I ran PBEsol calculations in VASP 6.6.1 for 16 films that contain chlorine, and the table collects the resulting ionisation energy and electron affinity.

<table>
<tr><th>crystal</th><th>crystal structure</th><th>film</th><th>ionisation energy (eV)</th><th>electron affinity (eV)</th></tr>
<tr><td>YH2Cl(11-20)</td><td>P6/mmm</td><td>15.2 Å</td><td>4.48</td><td>3.8</td></tr>
<tr><td>Ba2Cl3F(001)</td><td>–</td><td>9 Å, F at the surface</td><td>6.16</td><td>1.2</td></tr>
<tr><td>RbBa2PCl2(11-20)</td><td>P-6m2</td><td>4.5 Å</td><td>3.06</td><td>1.9</td></tr>
<tr><td>Ge4Cl(0001)</td><td>–</td><td>13 Å, H-capped, Cl at the surface</td><td>5.79</td><td>5.7</td></tr>
<tr><td>Rb2CuBr2Cl2(001)</td><td>Cmce</td><td>10.7 Å</td><td>5.84</td><td>5.5</td></tr>
<tr><td>CuCl(11-20)</td><td>wurtzite</td><td>5.6 Å</td><td>5.51</td><td>3.4</td></tr>
<tr><td>Al2Ga2P3Cl3(100)</td><td>C2</td><td>15.4 Å</td><td>5.58</td><td>4.4</td></tr>
<tr><td>CsTlICl(110)</td><td>P4mm</td><td>10.2 Å</td><td>4.89</td><td>2.2</td></tr>
<tr><td>Ga2AsCl(100)</td><td>Pmn2_1</td><td>6.0 Å</td><td>5.41</td><td>4.7</td></tr>
<tr><td>Cs2HfCl6(110)</td><td>Fm-3m</td><td>10.9 Å</td><td>7.13</td><td>3.1</td></tr>
<tr><td>Ca2NCl(11-20)</td><td>R-3m</td><td>10.9 Å</td><td>3.00</td><td>1.6</td></tr>
<tr><td>K3Na2Cl5(100)</td><td>Immm</td><td>8.3 Å</td><td>5.89</td><td>1.6</td></tr>
<tr><td>NaClO4(001)</td><td>Cmcm</td><td>10.7 Å</td><td>7.60</td><td>2.1</td></tr>
<tr><td>Rb2PdCl6(111)</td><td>Fm-3m</td><td>5.7 Å</td><td>6.70</td><td>5.1</td></tr>
<tr><td>LaCl3(0001)</td><td>P6_3/m</td><td>10.8 Å</td><td>6.88</td><td>3.0</td></tr>
<tr><td>SrCl2(010)</td><td>Pnnm</td><td>10.0 Å</td><td>7.52</td><td>2.5</td></tr>
</table>

Of all the entries, Ge4Cl(0001) comes out with the largest electron affinity (5.7 eV) and Ba2Cl3F(001) with the smallest (1.2 eV). Comparing the ionisation energy with the electron affinity across the table, no obvious trend shows up. Compare Ge4Cl(0001) with K3Na2Cl5(100): the ionisation energy is 5.79 eV versus 5.89 eV, nearly equal, but the electron affinity is 5.7 eV versus 1.6 eV.